For 8 crystals of space group R3m, the c-axis lattice thermal conductivity at 300 K and mean nearest-neighbour distance were computed at the PET-MAD-S 1.6 level in UPET 0.3.1 and are listed here.

\begin{tabular}{lrr}
\hline
crystal & c-axis lattice thermal conductivity at 300 K (W/(m K)) & mean nearest-neighbour distance (Å) \\
\hline
AlBN2 & 46 & 1.6425 \\
GaAl3N4 & 59 & 1.8965 \\
GaSiP & 41 & 2.3239 \\
Ga5As3P2 & 23 & 2.3973 \\
GaAl3As4 & 30 & 2.4569 \\
GaIn6P7 & 35 & 2.5109 \\
GaIn6As7 & 15 & 2.5993 \\
Al3GaSb4 & 28 & 2.6701 \\
\hline
\end{tabular}

There was a general trend in the table for the c-axis lattice thermal conductivity at 300 K to be lower when the mean nearest-neighbour distance was larger. GaIn6P7 and Ga5As3P2 went against the tendency. The mean nearest-neighbour distance was larger for GaIn6P7 (2.5109 Å) than for Ga5As3P2 (2.3973 Å), while the c-axis lattice thermal conductivity at 300 K of GaIn6P7 (35 W/(m K)) was higher than that of Ga5As3P2 (23 W/(m K)). For the 3 crystals that contain arsenic, the mean c-axis lattice thermal conductivity at 300 K came to 23 W/(m K), compared with 42 W/(m K) for the others.